The table below lists the distance to the site's neighbours and maximum atomic spin moment of 10 gold-doped crystals, all calculated with PBE in VASP.

```
crystal  crystal structure                                                                 defect  mean distance to neighbours (Å)  max. spin moment of an atom (μB)
MgZn2O3               P3m1  Au-doped, +0.75% biaxial strain in the (0001) plane, cell of 24 atoms                             2.25                             0.356
Mg4ZnO5               R-3m                                             Au-doped, cell of 40 atoms                             2.30                             0.456
CaMgF4              I4_1md                                             Au-doped, cell of 24 atoms                             2.30                             0.638
MgF2                rutile    Au-doped, +1.5% biaxial strain in the (001) plane, cell of 24 atoms                             2.27                             0.646
NiO                   R-3m     Au-doped, −3% biaxial strain in the (0001) plane, cell of 28 atoms                             2.32                             1.340
Fe7Ni                Im-3m                                             Au-doped, cell of 32 atoms                             2.57                             2.589
In2FeS4             spinel                                             Au-doped, cell of 28 atoms                             2.49                             3.359
MnPt3           Cu3Au type                                             Au-doped, cell of 32 atoms                             2.83                             3.798
MnSe             NiAs type                                             Au-doped, cell of 36 atoms                             2.77                             4.085
MnNiCl4               Cmmm                                             Au-doped, cell of 24 atoms                             2.61                             4.256
```

Of all the crystals in the table, Au-doped MnNiCl4 has the largest maximum atomic spin moment, 4.256 μB, and Au-doped MgZn2O3 the smallest, 0.356 μB. The distance to the site's neighbours and the maximum atomic spin moment tend to rise together: where the distance to the site's neighbours is larger, the maximum atomic spin moment is usually larger too. A case that runs against it is Au-doped MnPt3, whose distance to the site's neighbours of 2.83 Å exceeds the 2.61 Å of Au-doped MnNiCl4, while its maximum atomic spin moment of 3.798 μB is smaller than the value for Au-doped MnNiCl4, 4.256 μB.